Calculated change in volume per atom, density of states near the Fermi level and distance to the site's neighbours of molybdenum-doped crystals

For each of 9 molybdenum-doped crystals, the workflow calculated the change in volume per atom, density of states near the Fermi level and distance to the site's neighbours with PBEsol, using the unnamed code. The results are collected in the following table.

```
crystal   crystal structure                      defect  change in volume (%)  DOS within 0.4 eV of the Fermi level (states/eV per atom)  mean distance to neighbours (Å)
ZrHfV4                F-43m  Mo-doped, cell of 24 atoms                -1.503                                                        1.6                           2.9798
Pt                      fcc  Mo-doped, cell of 27 atoms                -0.076                                                        1.3                           2.7309
IrRu                     Cm  Mo-doped, cell of 30 atoms                 0.357                                                        0.9                           2.6943
Ir                      fcc  Mo-doped, cell of 27 atoms                 0.172                                                        0.8                           2.6837
WSi2                 I4/mmm  Mo-doped, cell of 27 atoms                 1.839                                                        0.4                           2.6442
Ti3PtSi4                 Pm  Mo-doped, cell of 32 atoms                -0.355                                                        0.6                           2.5747
Cu                      fcc  Mo-doped, cell of 27 atoms                 1.875                                                        0.5                           2.5610
NbN                 WC type  Mo-doped, cell of 36 atoms                -0.435                                                        0.1                           2.1942
Ta2Nb4C3                 Cm  Mo-doped, cell of 27 atoms                -0.667                                                        0.4                           2.1422
```

As a broad tendency, the crystals with a larger distance to the site's neighbours are also the ones with a higher density of states near the Fermi level, though not in every case. One exception is Mo-doped WSi2 compared with Mo-doped Cu. Although the distance to the site's neighbours of Mo-doped WSi2 is larger, at 2.6442 Å against 2.5610 Å, its density of states near the Fermi level of 0.4 states/eV per atom is lower than the 0.5 states/eV per atom of Mo-doped Cu. Among all entries, Mo-doped ZrHfV4 shows the largest distance to the site's neighbours and Mo-doped Ta2Nb4C3 the smallest distance to the site's neighbours, with values of 2.9798 Å and 2.1422 Å respectively.